Results for crystals of two elements: minimum direct gap and minimum optical phonon frequency

Calculations with PBE, carried out in VASP 6.6.1, gave the minimum direct gap and minimum optical phonon frequency of 10 crystals of two elements shown in the table.

```
crystal  structure  minimum direct gap (eV)  min. optical phonon at Γ (cm⁻¹)
BeF2      fluorite                      7.3                           -344.8
HfO2          Pa-3                      4.4                           -129.3
K3Sb      P6_3/mmc                      0.4                             36.3
Rb2S3       Cmc2_1                      1.4                             40.4
WO3           Cmcm                      1.4                             68.6
Si7Sn        P-43m                      0.2                             96.9
Si7Ge         Cmm2                      0.4                            104.1
ScN       P6_3/mmc                      1.2                            226.4
Al2O3         R-3c                      5.9                            286.7
B6P           R-3m                      2.5                            328.6
```

With 328.6 cm⁻¹, B6P showed the highest minimum optical phonon frequency of all entries. At the other end, the minimum optical phonon frequency of BeF2 was -344.8 cm⁻¹. No clear relation between the minimum optical phonon frequency and the minimum direct gap was found in this table. In the table, imaginary phonon frequencies were listed as negative numbers. Their presence showed that the structure was not stable in the form considered.